### Calculated density of states near the Fermi level and volume per atom across crystals that contain cobalt

The density of states near the Fermi level and volume per atom of 10 crystals that contain cobalt fill the table below. None of these numbers is measured. GPAW 26.7.0 computes them all with r2SCAN.

```
crystal	structure	DOS within 0.2 eV of the Fermi level (states/eV per atom)	volume per atom (Å³)
ZrHfCo4Ge4	Cmmm	0.5	14.332
Ga4CoIr3	Im-3m	0.3	13.532
CoCuW2	P4/mmm	0.8	13.353
CoCuAgIr	P3m1	0.6	13.744
NbCoSi	P-62m	0.8	13.301
Co2Ni	CdI2 type	0.9	10.700
CoPt3Si4	Pm	0.3	14.201
Co5Pd	P-3m1	0.8	11.728
Fe3CoB4	Pm	0.6	8.024
Fe3Co2Ni	P-3m1	1.1	11.521
```

Crystals with a higher density of states near the Fermi level mostly have a smaller volume per atom. With a density of states near the Fermi level of 0.8 states/eV per atom, CoCuW2 outranks Fe3CoB4 at 0.6 states/eV per atom. Its volume per atom, however, comes out larger: 13.353 Å³ for CoCuW2 against 8.024 Å³ for Fe3CoB4.